A table of work function, density of states near the Fermi level and net spin moment per atom for films that contain aluminium

Here we look at 9 films that contain aluminium. Their work function, density of states near the Fermi level and net spin moment per atom were calculated with PBEsol, using Quantum ESPRESSO, and are given in the table.

\begin{tabular}{lrrrrr}
\hline
crystal & crystal structure & film & work function (eV) & DOS within 0.2 eV of the Fermi level (states/eV per atom) & net moment per atom (μB) \\
\hline
Al4CoPtRu2(110) & P4/mmm & 4.2 Å & 4.8 & 1.065 & 0.2 \\
Ti2AlCo3(110) & – & 12 Å, Al at the surface & 4.8 & 0.814 & 0.0 \\
VAlFeCo(110) & F-43m & 4.0 Å & 4.7 & 0.885 & 0.0 \\
TiAlCuIr(110) & – & 8 Å, Ti at the surface & 4.3 & 0.619 & 0.0 \\
AlCo(11-20) & R-3m & 6.7 Å & 4.2 & 1.055 & 0.4 \\
AlGa2Fe4(001) & – & 10 Å, Ga at the surface & 4.1 & 0.673 & 1.2 \\
NbCrAlC(11-20) & P-6m2 & 6.0 Å & 3.8 & 0.667 & 0.3 \\
Al3Fe4(001) & – & 10 Å, Al at the surface & 3.8 & 0.727 & 1.1 \\
TiAlO3(11-20) & R3c & 5.0 Å & 3.7 & 0.286 & 0.2 \\
\hline
\end{tabular}

Of all the crystals in the table, Al4CoPtRu2(110) has the highest density of states near the Fermi level (1.065 states/eV per atom) and TiAlO3(11-20) the lowest (0.286 states/eV per atom). Most of the time, the crystals whose work function is larger are also the ones whose density of states near the Fermi level is higher. One case that goes against this is TiAlCuIr(110) compared with Al3Fe4(001). With a work function of 4.3 eV against 3.8 eV, TiAlCuIr(110) has the larger work function, but its density of states near the Fermi level of 0.619 states/eV per atom is lower than the 0.727 states/eV per atom of Al3Fe4(001). Ti2AlCo3(110) and AlCo(11-20) also break the pattern: Ti2AlCo3(110) has the larger work function (4.8 eV against 4.2 eV), yet its density of states near the Fermi level of 0.814 states/eV per atom is lower than the 1.055 states/eV per atom of AlCo(11-20). On average, the density of states near the Fermi level is 0.955 states/eV per atom for the 4 crystals that contain cobalt and 0.594 states/eV per atom for the rest.